# Point defects in crystals that contain germanium: calculated maximum shift of a host atom, defect formation energy and outward shift of the neighbours

I ran PBEsol calculations in the unnamed plane-wave code for 10 point defects in crystals that contain germanium, and the table gives the maximum shift of a host atom, defect formation energy and outward shift of the neighbours that came out of them.

| crystal | crystal structure | defect | max. shift of a host atom (Å) | defect formation energy (eV) | mean outward shift of neighbours (Å) |
|---|---|---|---|---|---|
| Ti3NbSi3Ge | Pm | Si vacancy (site 2 of 3), cell of 31 atoms | 0.11 | 2.4 | -0.03 |
| GeC | P6_3mc | Ge-on-C antisite (site 1 of 2), cell of 32 atoms | 0.30 | 2.3 | 0.21 |
| Si3Ge3SnC | Pmm2 | C vacancy, cell of 31 atoms | 0.72 | -0.2 | -0.11 |
| ZrSi3Ge2N8 | Cc | Si-on-Ge antisite (site 1 of 2), cell of 28 atoms | 0.10 | -2.1 | -0.08 |
| Si2Ge3C | P3m1 | Si-on-Ge antisite (next to 1 C), cell of 54 atoms | 0.06 | -0.4 | -0.04 |
| SiGe2Sn | P3m1 | Ge-on-Si antisite (next to 1 Ge and 3 Si), cell of 32 atoms | 0.04 | -0.1 | 0.04 |
| Si3Ge3N8 | Cc | Si vacancy (site 1 of 3), cell of 27 atoms | 0.26 | 11.8 | 0.16 |
| Zr3SiGe2N8 | Imm2 | N vacancy (next to 1 Ge and 3 Zr), cell of 27 atoms | 0.62 | 2.4 | 0.02 |
| SiGeO4 | I4_1md | Si-on-Ge antisite, cell of 48 atoms | 0.08 | -3.1 | -0.07 |
| WMoSi2Ge2 | Amm2 | Ge-on-Si antisite (next to 3 Ge, 3 Mo, 2 Si and 2 W), cell of 36 atoms | 0.03 | 0.6 | 0.02 |

I find the largest outward shift of the neighbours for the Ge-on-C antisite in GeC, 0.21 Å, and the smallest for the C vacancy in Si3Ge3SnC, -0.11 Å. As a tendency, the outward shift of the neighbours and the defect formation energy rise together in this table. The Ge-on-Si antisite in SiGe2Sn and the Si vacancy in Ti3NbSi3Ge go against this: with 0.04 Å against -0.03 Å, the Ge-on-Si antisite in SiGe2Sn has the larger outward shift of the neighbours, while its defect formation energy (-0.1 eV) is lower than that of the Si vacancy in Ti3NbSi3Ge (2.4 eV). All defects here are neutral. Their energies refer to atoms exchanged with the pure elements.